### Calculated density and volume per atom for crystals of space group P4/nmm

I ran 11 crystals of space group P4/nmm through the unnamed code at the LDA level. The table gives their density and volume per atom.

| crystal | density (g/cm³) | volume per atom (Å³) |
|---|---|---|
| LiFeP | 4.16 | 12.5 |
| BaHCl | 4.51 | 21.3 |
| BaMgAsF | 4.90 | 21.7 |
| BaMgSbF | 5.19 | 24.2 |
| CuI | 6.53 | 24.2 |
| SrCu2Sb2 | 7.24 | 21.0 |
| LaRuSi | 7.32 | 20.3 |
| LaRuAsO | 7.98 | 17.2 |
| YAgSb2 | 8.02 | 22.8 |
| PbO | 9.73 | 19.0 |
| Ta2Se | 13.53 | 18.0 |

Of all these crystals, Ta2Se has the highest density and LiFeP the lowest. The values are 13.53 g/cm³ and 4.16 g/cm³. In this set, density and volume per atom look unrelated. Density is mass per atom over volume per atom. I use u and Å³, and multiply by 1.6605 to get g/cm³.